# Computed values: mean nearest-neighbour distance, work function and surface energy of films with (0001) faces

Below are the mean nearest-neighbour distance, work function and surface energy of 13 films with (0001) faces. We calculated them with r2SCAN, using VASP.

| crystal | crystal structure | film | mean nearest-neighbour distance (Å) | work function (eV) | surface energy (J/m²) |
|---|---|---|---|---|---|
| HfTi3(0001) | P6_3/mmc | 9.3 Å | 2.7880 | 4.5 | 2.099 |
| Te(0001) | P3_121 | 4.0 Å | 2.5926 | 4.3 | 0.391 |
| WSn2(0001) | P6_222 | 15.0 Å | 2.7922 | 4.1 | 0.961 |
| Ti3Pb(0001) | P6_3/mmc | 4.7 Å | 2.7797 | 4.2 | 1.453 |
| Ir3W(0001) | P6_3/mmc | 8.8 Å | 2.6353 | 5.4 | 2.781 |
| CrSi2(0001) | P6_222 | 6.3 Å | 2.4010 | 4.2 | 2.006 |
| WSi2(0001) | P6_222 | 6.6 Å | 2.5148 | 4.3 | 2.096 |
| LuAl3(0001) | P6_3/mmc | 6.9 Å | 2.7939 | 3.8 | 1.295 |
| Ti(0001) | hcp | 20.9 Å | 2.8098 | 4.5 | 2.195 |
| In(0001) | hcp | 10.5 Å | 3.2409 | 3.8 | 0.328 |
| In3Ag2(0001) | P-3m1 | 17.5 Å | 2.8534 | 4.4 | 0.419 |
| Hf(0001) | hcp | 12.5 Å | 3.0276 | 4.5 | 1.963 |
| Al4CoIr2(0001) | R-3m | 6.6 Å | 2.4703 | 4.5 | 1.680 |

On the whole, a crystal with a higher surface energy also has a larger work function. This is a tendency, not a law. Compare CrSi2(0001) and In3Ag2(0001). CrSi2(0001) has the higher surface energy, 2.006 J/m² against 0.419 J/m². But its work function, 4.2 eV, is smaller than the 4.4 eV of In3Ag2(0001). Of all the crystals here, Ir3W(0001) has the highest surface energy: 2.781 J/m². At the other end sits In(0001), with 0.328 J/m².